### Calculated electron affinity, band gap and ionisation energy for films with (010) faces

This page collects the calculated electron affinity, band gap and ionisation energy of 17 films with (010) faces, obtained with TPSS in VASP. All crystal structures had been relaxed with another method, PBEsol, before these runs.

| crystal | crystal structure | film | electron affinity (eV) | band gap (eV) | ionisation energy (eV) |
|---|---|---|---|---|---|
| Al3AsP2(010) | Imm2 | 5.9 Å | 5.152 | 0.236 | 5.4 |
| AlGa2In2P5(010) | Imm2 | 6.0 Å | 4.917 | 0.254 | 5.2 |
| BiSbTe2Se(010) | Cm | 8.5 Å | 4.172 | 0.491 | 4.7 |
| Ge2TeS(010) | Cm | 6.0 Å | 4.138 | 0.603 | 4.7 |
| In3As2P(010) | Imm2 | 19.2 Å | 4.222 | 0.681 | 4.9 |
| GeSe2(010) | Fdd2 | 21.6 Å | 4.328 | 1.582 | 5.9 |
| Al4Sb3As(010) | Cm | 4.3 Å | 3.690 | 1.587 | 5.3 |
| SnSiO4(010) | Cmmm | 16.1 Å | 5.511 | 1.621 | 7.1 |
| TiSiN2O(010) | Cc | 8.7 Å | 3.253 | 1.829 | 5.1 |
| BaSnS2(010) | – | 12 Å, Ba at the surface | 1.798 | 1.907 | 3.7 |
| HfO2(010) | P2_1/c | 10.3 Å | 1.563 | 1.965 | 3.5 |
| AlBN2(010) | Pmc2_1 | 20.1 Å | 3.043 | 2.149 | 5.2 |
| HfTiO4(010) | P2_12_12 | 7.6 Å | 3.735 | 2.743 | 6.5 |
| LaYSc2O6(010) | Cm | 3.5 Å | 2.059 | 3.109 | 5.2 |
| MgZn3SeS3(010) | Cm | 3.9 Å | 2.938 | 3.389 | 6.3 |
| Y2HfGeO7(010) | Cm | 13.9 Å | 1.687 | 3.954 | 5.6 |
| AlHO2(010) | Pnma | 7.1 Å | 2.311 | 4.185 | 6.5 |

Where the electron affinity is larger, the band gap is usually smaller. SnSiO4(010) goes against this: its electron affinity is larger than that of BiSbTe2Se(010) (5.511 eV against 4.172 eV), yet its band gap is larger (1.621 eV against 0.491 eV). Of the crystals, 3 contain phosphorus. Their mean band gap is 0.390 eV, against 2.222 eV for the others.